Here are maximum shift of a host atom and density of states near the Fermi level for 16 point defects in crystals that contain tellurium. None of these are measured. They were calculated with rev-vdW-DF2 in VASP.

| crystal | crystal structure | defect | max. shift of a host atom (Å) | DOS within 0.4 eV of the Fermi level (states/eV per atom) |
|---|---|---|---|---|
| CdSnTeSe | R3m | Te vacancy, cell of 27 atoms | 0.713 | 0.26 |
| ZrHfTe2Se2 | P-3m1 | Zr-on-Hf antisite, cell of 24 atoms | 0.017 | 0.27 |
| Pt3Te2Se2S2 | P3m1 | Pt-on-Te antisite (site 2 of 2), cell of 36 atoms | 0.174 | 0.30 |
| CrWTe4 | P-6m2 | Te interstitial, cell of 25 atoms | 1.760 | 0.32 |
| Nb2W2Te3Se5 | P3m1 | Te-on-Nb antisite (next to 3 Se and 3 Te), cell of 36 atoms | 0.364 | 0.36 |
| CrMoTe4 | P-6m2 | Cr vacancy, cell of 23 atoms | 0.147 | 0.37 |
| PtTeSe | P3m1 | Se vacancy, cell of 26 atoms | 0.229 | 0.37 |
| AlBiSb2Te5 | P3m1 | Te-on-Bi antisite, cell of 36 atoms | 0.251 | 0.39 |
| NbW3Te8 | Pm | Te vacancy (site 8 of 8), cell of 23 atoms | 0.208 | 0.40 |
| TiWMo2Te8 | P3m1 | Te vacancy (site 8 of 8), cell of 35 atoms | 1.758 | 0.41 |
| HfTaTe2S2 | P3m1 | Ta-on-Te antisite (next to 3 Ta), cell of 24 atoms | 0.271 | 0.45 |
| CrTe2 | P-3m1 | H interstitial, cell of 28 atoms | 0.134 | 0.50 |
| TaWTeS3 | P3m1 | S interstitial, cell of 25 atoms | 0.385 | 0.56 |
| NiTe2 | CdI2 type | Ni vacancy, cell of 26 atoms | 0.131 | 0.57 |
| TaMoTe2S2 | P-6m2 | Mo interstitial, cell of 25 atoms | 1.016 | 0.58 |
| ZrMoTe2Se2 | Pm | Mo vacancy, cell of 23 atoms | 0.391 | 0.63 |

Sorting by density of states near the Fermi level gives no clear order in maximum shift of a host atom. The two look unrelated in this set. The density of states near the Fermi level of the Ni vacancy in NiTe2 is 0.57 states/eV per atom. For the Mo interstitial in TaMoTe2S2, it is 0.58 states/eV per atom, nearly the same. But the maximum shift of a host atom values are 0.131 Å and 1.016 Å. The highest density of states near the Fermi level in the table belongs to the Mo vacancy in ZrMoTe2Se2. The lowest belongs to the Te vacancy in CdSnTeSe.